**Calculated Debye temperature, maximum zone-centre phonon frequency without LO shift and shear modulus of crystals that contain molybdenum**

Listed here are 19 crystals that contain molybdenum with their Debye temperature, maximum zone-centre phonon frequency without LO shift and shear modulus, all calculated with PBEsol using VASP.

<table>
<tr><th>crystal</th><th>elastic Debye temperature (K)</th><th>max. phonon at Γ, no LO shift (cm⁻¹)</th><th>shear modulus (GPa)</th></tr>
<tr><td>BeMoO4 (F-43m)</td><td>419.9</td><td>1040.7</td><td>27.2</td></tr>
<tr><td>K3Mo2ClO7 (P6_3/mmc)</td><td>233.7</td><td>967.9</td><td>10.9</td></tr>
<tr><td>TaMoN2 (P3m1)</td><td>334.1</td><td>714.2</td><td>53.8</td></tr>
<tr><td>MoC (P6_3/mmc)</td><td>504.2</td><td>688.1</td><td>89.1</td></tr>
<tr><td>ZrMoC2 (P4/mmm)</td><td>725.4</td><td>686.2</td><td>189.0</td></tr>
<tr><td>WMoN2 (P-3m1)</td><td>677.8</td><td>631.9</td><td>251.0</td></tr>
<tr><td>NbMo2Si6 (C222)</td><td>702.1</td><td>423.8</td><td>160.0</td></tr>
<tr><td>VMoSi4 (C2/m)</td><td>751.8</td><td>423.3</td><td>160.4</td></tr>
<tr><td>Co2Mo (cubic Laves)</td><td>536.5</td><td>416.1</td><td>138.5</td></tr>
<tr><td>NbMoSi4 (Cmmm)</td><td>706.6</td><td>392.5</td><td>160.9</td></tr>
<tr><td>Mn2MoSi (Heusler)</td><td>575.1</td><td>338.3</td><td>127.7</td></tr>
<tr><td>TiCo2Mo (Cmmm)</td><td>402.8</td><td>308.0</td><td>67.5</td></tr>
<tr><td>Ti3Ni2Mo (P4/mmm)</td><td>367.2</td><td>292.7</td><td>49.2</td></tr>
<tr><td>NbCo2Mo (Cmmm)</td><td>410.2</td><td>284.3</td><td>81.2</td></tr>
<tr><td>Co2WMo (Cmmm)</td><td>457.4</td><td>263.3</td><td>134.1</td></tr>
<tr><td>NbWMo2 (Cmmm)</td><td>409.9</td><td>253.3</td><td>117.3</td></tr>
<tr><td>Re3Mo (Pmm2)</td><td>352.7</td><td>236.7</td><td>123.0</td></tr>
<tr><td>WMo (CsCl type)</td><td>413.3</td><td>187.7</td><td>142.2</td></tr>
<tr><td>Pt2Mo (Immm)</td><td>396.6</td><td>186.0</td><td>156.4</td></tr>
</table>

Crystals with a higher shear modulus tend to have a higher Debye temperature as well. The tendency does not hold for Re3Mo and BeMoO4. Here the crystal with the higher shear modulus, Re3Mo (123.0 GPa against 27.2 GPa), has the lower Debye temperature (352.7 K against 419.9 K). Of the crystals listed, WMoN2 has the highest shear modulus (251.0 GPa) and K3Mo2ClO7 the lowest shear modulus (10.9 GPa).